I calculated the density, Poisson's ratio and Fermi velocity of 13 crystals of two elements with LDA in VASP 6.6.1, and the table below lists the results.

| crystal | density (g/cm³) | Poisson's ratio | mean Fermi velocity (×10⁵ m/s) |
|---|---|---|---|
| Ti3Al (Fm-3m) | 4.526 | 0.4244 | 1.9 |
| MnZn (CsCl type) | 8.178 | 0.3655 | 2.7 |
| NiO (zinc blende) | 6.106 | 0.4564 | 3.0 |
| HfIr3 (Cu3Au type) | 21.047 | 0.2717 | 5.2 |
| NbZn3 (Cu3Au type) | 8.459 | 0.2627 | 5.6 |
| Li3Cd (Fm-3m) | 3.343 | 0.3348 | 7.8 |
| Li3Ga (Fm-3m) | 2.576 | 0.2391 | 8.3 |
| TaSi (Cmmm) | 11.430 | 0.2980 | 8.3 |
| ZrS (rock salt) | 6.023 | 0.3147 | 8.4 |
| Cd2Si (antifluorite) | 6.702 | 0.3852 | 9.6 |
| Zn2Si (antifluorite) | 5.515 | 0.3804 | 10.2 |
| InAg3 (Cu3Au type) | 10.639 | 0.3861 | 12.5 |
| MgTl (CsCl type) | 8.329 | 0.4354 | 13.7 |

The Poisson's ratio ranges from 0.2391 for Li3Ga to 0.4564 for NiO. I see no clear relation between the Fermi velocity and the Poisson's ratio in this table.